# The ionisation energy and band gap of films that contain barium

Below are calculated values of the ionisation energy and band gap for 6 films that contain barium. The method is PW91, and the program is GPAW. The geometry of each crystal was relaxed beforehand, using PBEsol.

```
crystal        crystal structure                     film  ionisation energy (eV)  band gap (eV)
BaCaF4(11-20)               R-3m                   10.3 Å                   6.378            5.4
BaSrO2(110)               P4/mmm                   10.7 Å                   3.058            1.9
BaSrTe2(110)                   –  10 Å, Sr at the surface                   4.371            1.6
BaCaTe2(110)                   –  10 Å, Ca at the surface                   4.652            1.6
BaTe(110)                      –  10 Å, Ba at the surface                   4.058            1.5
BaPbTe2(110)                   –  10 Å, Pb at the surface                   5.309            0.9
```

No clear link between the band gap and the ionisation energy can be seen here. The ionisation energy ranges from 3.058 eV for BaSrO2(110) to 6.378 eV for BaCaF4(11-20).